We calculated the density and lattice parameter c of 10 crystals of space group P2_1. The method was CHGNet 0.3.0. The calculations ran in the chgnet package. The column with the mean atomic mass needs no calculation. The formula determines it.

```
crystal,density (g/cm³),c (Å),mean atomic mass (u)
ZrHfO4,8.0,5.3245,55.6
Co2SiGe,7.8,4.5581,54.6
YTaO4,7.5,5.4862,55.6
ScTaO4,7.1,5.3244,48.3
Hf2S3O,6.8,6.6362,78.2
Mn2AlAs,6.7,4.7157,52.9
Ni4Si3Ge,6.5,7.0030,49.0
CrMoSi2,6.3,4.7474,51.0
LiFeP2O7,2.9,6.9971,21.5
SiGeO4,2.8,5.1316,27.5
```

Compare the density with the lattice parameter c. No clear pattern appears. The density of Hf2S3O is 6.8 g/cm³, close to the 6.7 g/cm³ of Mn2AlAs. Yet the lattice parameter c of Hf2S3O is 6.6362 Å, while that of Mn2AlAs is 4.7157 Å. The lattice parameter c ranges from 4.5581 Å for Co2SiGe to 7.0030 Å for Ni4Si3Ge.